Fermi velocity and density of states near the Fermi level of crystals of three elements

We calculate the Fermi velocity and density of states near the Fermi level of 14 crystals of three elements. We use r2SCAN and run the calculations in GPAW. The table below shows the results. Mean atomic mass is a property of the formula. It is not an output of the calculations.

| crystal | structure | mean atomic mass (u) | mean Fermi velocity (×10⁵ m/s) | DOS within 0.2 eV of the Fermi level (states/eV per atom) |
|---|---|---|---|---|
| Li2AgSn | Heusler | 60.12 | 10.942 | 0.28 |
| InAgBi | Imm2 | 143.89 | 9.871 | 0.41 |
| TaWC2 | P4/mmm | 97.20 | 8.754 | 0.38 |
| Li2AlRh | F-43m | 35.94 | 8.272 | 0.32 |
| HgZnTe2 | P4/mmm | 130.29 | 7.735 | 0.40 |
| NaTaP2 | R-3m | 66.47 | 5.445 | 0.25 |
| ZnSiN2 | P-6m2 | 30.37 | 5.172 | 0.26 |
| ZnCuSe2 | R3m | 71.72 | 4.504 | 0.48 |
| ScTlGe | half-Heusler | 107.32 | 4.461 | 0.80 |
| TiVGe2 | Pmm2 | 61.02 | 4.369 | 0.60 |
| FeCo2Pd | C2/m | 70.03 | 4.143 | 0.68 |
| BaAlGa | P-6m2 | 78.01 | 3.447 | 0.59 |
| HfWC2 | Pmm2 | 96.59 | 3.150 | 0.68 |
| ZnCuO2 | P3m1 | 40.23 | 2.228 | 0.66 |

The density of states near the Fermi level ranges from 0.25 states/eV per atom for NaTaP2 to 0.80 states/eV per atom for ScTlGe. The Fermi velocity and the density of states near the Fermi level tend to move in opposite directions. A higher Fermi velocity usually goes with a lower density of states near the Fermi level. An exception is InAgBi against ZnSiN2: InAgBi has the higher Fermi velocity of the two (9.871 ×10⁵ m/s against 5.172 ×10⁵ m/s), yet its density of states near the Fermi level of 0.41 states/eV per atom is higher than that of ZnSiN2 (0.26 states/eV per atom). A similar Fermi velocity does not mean a similar density of states near the Fermi level. ZnCuSe2 has 4.504 ×10⁵ m/s and ScTlGe has 4.461 ×10⁵ m/s, but the density of states near the Fermi level is 0.48 states/eV per atom for ZnCuSe2 and 0.80 states/eV per atom for ScTlGe.